Maximum shift of a host atom and defect formation energy of point defects in crystals that contain iridium

The table below lists the maximum shift of a host atom and defect formation energy of 11 point defects in crystals that contain iridium. All values were calculated with MACE-MPA-0 in MACE 0.3.16.

```
crystal      crystal structure                                                      defect  max. shift of a host atom (Å)  defect formation energy (eV)
IrRe3                   I4/mmm           Ir-on-Re antisite (site 1 of 2), cell of 32 atoms                           0.02                           0.1
Ir2P              antifluorite                                Ir vacancy, cell of 23 atoms                           0.04                           0.4
Rh3IrO8                   C2/m                   O vacancy (site 3 of 3), cell of 23 atoms                           0.06                           2.8
AlIr                 CsCl type                                Al vacancy, cell of 63 atoms                           0.07                           2.4
Ti4Ni3IrSi4                 Pm           Ir-on-Ni antisite (site 3 of 3), cell of 24 atoms                           0.10                          −0.5
RhIrO4                    Cmmm                                Ir vacancy, cell of 23 atoms                           0.15                           4.2
Co3IrSi4                    R3  Si vacancy (next to 5 Co, 2 Ir and 6 Si), cell of 31 atoms                           0.18                           1.6
IrO2                  P4_2/mnm                            H interstitial, cell of 25 atoms                           0.27                          −0.2
PdIrGe                  P4/nmm                                Pd vacancy, cell of 23 atoms                           0.27                           0.6
TiIrSi2                 P2_1/m           Ir-on-Si antisite (6-fold site), cell of 32 atoms                           0.52                           0.4
K4IrO4                    I4/m                           Ir interstitial, cell of 37 atoms                           1.13                           2.2
```

Among these crystals, the defect formation energy is highest for the Ir vacancy in RhIrO4, where it reaches 4.2 eV. It is lowest for the Ir-on-Ni antisite in Ti4Ni3IrSi4, at −0.5 eV. The defect formation energy and the maximum shift of a host atom show no clear connection in these results. On average, the defect formation energy is 2.2 eV for the 4 crystals that contain oxygen and 0.7 eV for all the others.

Each defect is neutral, and its energy is counted for atoms exchanged with the pure elements.